Here we collect 12 crystals of two elements and their elastic constant C11 and shear modulus. Every value was calculated with PBE+D3(BJ), using VASP.

```
crystal             C11 (GPa)  shear modulus (GPa)
As3P (R-3m)             150.4                 43.2
MgTe (rock salt)        108.8                 35.8
ZnS (zinc blende)       102.5                 33.0
SnO (P4/nmm)             93.8                 26.4
TiS2 (Fd-3m)             88.0                 34.0
SbTe (P-3m1)             86.7                 28.9
BiSe (P-3m1)             81.2                 22.1
ZnTe (zinc blende)       68.5                 23.0
La3Pb (Cu3Au type)       66.8                 24.6
MnCl2 (P4_2/nmc)         37.0                  5.3
PI3 (R-3)                25.4                  7.8
TaF5 (I4/m)              17.9                 18.5
```

There is a rough trend that the shear modulus is higher where the elastic constant C11 is higher. BiSe and La3Pb go the other way. Although the elastic constant C11 of BiSe (81.2 GPa) is higher than that of La3Pb (66.8 GPa), the shear modulus of BiSe (22.1 GPa) is lower than that of La3Pb (24.6 GPa).

We see this again for MnCl2 compared with TaF5: the elastic constant C11 is 37.0 GPa for MnCl2 and 17.9 GPa for TaF5, so MnCl2 has the higher elastic constant C11, but the shear modulus of MnCl2 is lower at 5.3 GPa versus 18.5 GPa. The elastic constant C11 ranges from 17.9 GPa for TaF5 up to 150.4 GPa for As3P.